Calculations with rSCAN in VASP were carried out for 16 films with (100) faces. The table gives the resulting band gap and ionisation energy. The geometries were not relaxed in these calculations but taken from an earlier relaxation with r2SCAN.

| crystal | crystal structure | film | band gap (eV) | ionisation energy (eV) |
|---|---|---|---|---|
| HfO2(100) | Pca2_1 | 7.8 Å | 4.60 | 7.52 |
| LaTaSiGeO8(100) | I-4m2 | 10.4 Å | 3.01 | 7.22 |
| BSbO4(100) | I-4 | 12.0 Å | 2.88 | 6.78 |
| GaB2N3(100) | Imm2 | 8.2 Å | 2.53 | 6.07 |
| TiGeO4(100) | P-42_1m | 9.1 Å | 2.47 | 8.32 |
| Zn3TeSeS(100) | Imm2 | 8.1 Å | 1.98 | 5.60 |
| ZrSO(100) | P4/nmm | 9.0 Å | 1.92 | 6.25 |
| Mg5Te3Se2(100) | C2/m | 13.7 Å | 1.69 | 5.47 |
| HfSnO4(100) | Cmmm | 10.1 Å | 1.59 | 7.60 |
| Ga5As3P2(100) | Imm2 | 7.9 Å | 1.38 | 5.41 |
| BaCdAsF(100) | P4/nmm | 8.8 Å | 1.21 | 3.66 |
| Pb4Te3S(100) | C2/m | 21.8 Å | 1.04 | 5.31 |
| Al2PN(100) | P-4m2 | 16.0 Å | 1.00 | 5.06 |
| Sc2GeTe4(100) | I-4m2 | 5.8 Å | 0.94 | 5.14 |
| Al2Ga3Sb4As(100) | Imm2 | 8.6 Å | 0.73 | 4.96 |
| AlIn2Sb3(100) | I-4m2 | 6.8 Å | 0.32 | 4.92 |

Crystals with a higher ionisation energy tend to have a larger band gap as well. HfSnO4(100) and GaB2N3(100) run against this tendency. HfSnO4(100) has the higher ionisation energy of the two (7.60 eV against 6.07 eV), yet its band gap is smaller (1.59 eV against 2.53 eV). With values of 7.52 eV and 7.60 eV, HfO2(100) and HfSnO4(100) hardly differ in ionisation energy. Their band gap, however, is 4.60 eV and 1.59 eV respectively.